# Computed defect formation energy and density of states near the Fermi level: point defects in crystals that contain rhodium

The table lists defect formation energy and density of states near the Fermi level for 16 point defects in crystals that contain rhodium, calculated with r2SCAN in VASP 6.6.1.

| crystal | crystal structure | defect | defect formation energy (eV) | DOS within 0.4 eV of the Fermi level (states/eV per atom) |
|---|---|---|---|---|
| Rh2As | antifluorite | As-on-Rh antisite, cell of 24 atoms | 1.77 | 0.319 |
| Pt5Rh3 | I4/mmm | Pt vacancy (next to 6 Pt and 6 Rh), cell of 31 atoms | 1.10 | 1.477 |
| CaRh2B2 | Fddd | B vacancy, cell of 29 atoms | 1.74 | 0.233 |
| AlAgRhRu | F-43m | Ru vacancy, cell of 31 atoms | -0.61 | 0.950 |
| LiRh2Si2 | P4/mbm | Li-on-Si antisite, cell of 30 atoms | -0.22 | 0.229 |
| RhGe | P2_13 | Ge-on-Rh antisite, cell of 32 atoms | 4.64 | 0.359 |
| ThGaRh | P-62m | Th-on-Rh antisite (next to 6 Ga and 3 Th), cell of 27 atoms | 4.17 | 0.597 |
| Pd2Rh | CdI2 type | Rh-on-Pd antisite, cell of 27 atoms | -0.10 | 1.641 |
| Rh | fcc | He interstitial, cell of 28 atoms | 5.16 | 1.333 |
| ThRhSi3 | I4mm | Si vacancy (5-fold site), cell of 24 atoms | 1.65 | 0.390 |
| Rh2Bi | antifluorite | Rh interstitial, cell of 25 atoms | 0.11 | 0.491 |
| RhRu3 | P-6m2 | Rh vacancy, cell of 35 atoms | 2.34 | 0.904 |
| Al3Rh2Ru | P4/mmm | H interstitial, cell of 25 atoms | 0.54 | 0.214 |
| RhO2 | P4_2/mnm | H interstitial, cell of 25 atoms | -0.78 | 0.527 |
| Al2CoRh | P4/mmm | Rh-on-Co antisite, cell of 32 atoms | -1.11 | 0.250 |
| CuRh2Se4 | spinel | Rh-on-Cu antisite, cell of 28 atoms | 0.22 | 0.468 |

The Rh-on-Pd antisite in Pd2Rh has the highest density of states near the Fermi level in the table, 1.641 states/eV per atom, and the H interstitial in Al3Rh2Ru the lowest, 0.214 states/eV per atom. Here the defect formation energy says little about the density of states near the Fermi level. The defects carry no charge. Atoms removed or added are exchanged with the pure elements.